**Calculated mean nearest-neighbour distance and formation energy for crystals that contain niobium**

The table lists the mean nearest-neighbour distance and formation energy of 9 crystals that contain niobium, calculated with optB86b-vdW in VASP. No calculation is needed for the mean atomic mass, which the formula fixes.

<table>
<tr><th>crystal</th><th>structure</th><th>mean atomic mass (u)</th><th>mean nearest-neighbour distance (Å)</th><th>formation energy (eV/atom)</th></tr>
<tr><td>Nb3W5</td><td>Im-3m</td><td>150</td><td>2.7786</td><td>−0.07</td></tr>
<tr><td>NbTe4</td><td>P4/mcc</td><td>121</td><td>2.8954</td><td>−0.32</td></tr>
<tr><td>NbFeTe2Se2</td><td>P-6m2</td><td>94</td><td>2.6185</td><td>−0.29</td></tr>
<tr><td>Ti2NbCN2</td><td>I4/mmm</td><td>38</td><td>2.1264</td><td>−1.49</td></tr>
<tr><td>NbVN2</td><td>P-6m2</td><td>43</td><td>2.1099</td><td>−1.28</td></tr>
<tr><td>HfNbSi2</td><td>P4/mmm</td><td>82</td><td>2.6160</td><td>−0.37</td></tr>
<tr><td>TaNbTe8</td><td>P422</td><td>129</td><td>2.8927</td><td>−0.28</td></tr>
<tr><td>NbCd2SbAs4</td><td>Pmm2</td><td>92</td><td>2.5721</td><td>0.10</td></tr>
<tr><td>NbAlFe2</td><td>Heusler</td><td>58</td><td>2.5516</td><td>−0.43</td></tr>
</table>

Crystals with a higher mean atomic mass tend to have a larger mean nearest-neighbour distance, though not in every case. Compared with NbTe4, Nb3W5 has the higher mean atomic mass (150 u against 121 u) and still the smaller mean nearest-neighbour distance (2.7786 Å against 2.8954 Å). The largest mean nearest-neighbour distance is found for NbTe4 and the smallest for NbVN2, with 2.8954 Å and 2.1099 Å.